Computed density and lattice parameter a for crystals of space group Fm-3m that contain fluorine

Below are 11 crystals of space group Fm-3m that contain fluorine with their density and lattice parameter a, each calculated with LDA using GPAW.

| crystal | density (g/cm³) | a (Å) |
|---|---|---|
| Cs2NaFeF6 | 4.981 | 8.49 |
| Cs2TlNiF6 | 6.472 | 8.71 |
| Cs2NaBiF6 | 5.715 | 8.93 |
| Cs2TlFeF6 | 5.895 | 8.97 |
| Cs2AgBiF6 | 6.112 | 9.11 |
| CsInF3 | 5.308 | 9.14 |
| Cs2InTlF6 | 5.953 | 9.21 |
| CsTlF3 | 6.498 | 9.31 |
| Cs2InBiF6 | 5.580 | 9.43 |
| Cs2TlBiF6 | 6.104 | 9.52 |
| Cs2RbBiF6 | 5.139 | 9.55 |

No clear pattern connects the densities in this table with the lattice parameters a. Of all entries, Cs2RbBiF6 has the largest lattice parameter a (9.55 Å) and Cs2NaFeF6 the smallest lattice parameter a (8.49 Å).